For 12 crystals that contain rhodium, the table gives the volume per atom and density, as calculated with r2SCAN+rVV10 in VASP. The mean atomic mass follows directly from the formula and was not calculated.

| crystal | structure | volume per atom (Å³) | mean atomic mass (u) | density (g/cm³) |
|---|---|---|---|---|
| Pt2Rh | I4/mmm | 14.7 | 164.4 | 18.558 |
| PtRh | P4/mmm | 14.4 | 149.0 | 17.140 |
| RhRu5 | P-3m1 | 13.5 | 101.4 | 12.505 |
| PdRh3 | Cu3Au type | 13.9 | 103.8 | 12.357 |
| HfRh3B | Pm-3m | 13.7 | 99.6 | 12.087 |
| Pd3Rh | Cu3Au type | 14.5 | 105.5 | 12.083 |
| ScRh3 | Cu3Au type | 14.8 | 88.4 | 9.950 |
| TiRh | P4/mmm | 14.7 | 75.4 | 8.536 |
| TiRh | CsCl type | 14.7 | 75.4 | 8.510 |
| YRh2Ge2 | I4/mmm | 17.3 | 88.0 | 8.435 |
| NaTl2RhF6 | Fm-3m | 14.9 | 64.9 | 7.244 |
| SrRh2P2 | I4/mmm | 18.3 | 71.1 | 6.464 |

Density and volume per atom mostly run opposite: a higher density usually means a smaller volume per atom. Pt2Rh and HfRh3B go against this. Pt2Rh has the higher density (18.558 g/cm³ against 12.087 g/cm³), yet its volume per atom is larger: 14.7 Å³ against 13.7 Å³. Pt2Rh has the larger volume per atom but is still the denser of the two. The reason is that its atoms are heavier on average: 164.4 u against 99.6 u for HfRh3B. Density is the mean atomic mass divided by the volume per atom, so the heavier atoms outweigh the larger volume.